Work function and density of states near the Fermi level across films with (010) faces that contain molybdenum

For 8 films with (010) faces that contain molybdenum I calculated the work function and density of states near the Fermi level with r2SCAN, using GPAW, and collected the results in the table below. Before these calculations, the structures had been relaxed with a different method, PBEsol.

```
crystal         crystal structure                     film  work function (eV)  DOS within 0.2 eV of the Fermi level (states/eV per atom)
Hf2TiMoC4(010)               C2/m                    6.3 Å               3.638                                                       0.37
W2MoSi5Ge(010)                 Cm                    9.1 Å               4.311                                                       0.48
Ta2WMo3(010)                    –   14 Å, W at the surface               4.651                                                       0.61
WMo(010)                     Cmmm                   11.1 Å               4.654                                                       0.67
TiMo(010)                       –   9 Å, Ti at the surface               4.724                                                       1.06
TaMo(010)                       –  14 Å, Ta at the surface               4.724                                                       0.73
WMo3(010)                    Immm                    6.7 Å               4.754                                                       0.88
TiTaMo2(010)                    –   9 Å, Ta at the surface               4.882                                                       0.93
```

Of all the entries, Hf2TiMoC4(010) has the smallest work function (3.638 eV), while TiTaMo2(010) has the largest (4.882 eV). Density of states near the Fermi level and work function broadly move in the same direction in this set: a higher density of states near the Fermi level tends to come with a larger work function. TiMo(010) and WMo3(010) go against the trend. The density of states near the Fermi level is higher for TiMo(010) (1.06 states/eV per atom versus 0.88 states/eV per atom), but the work function of TiMo(010) (4.724 eV) is smaller than that of WMo3(010) (4.754 eV).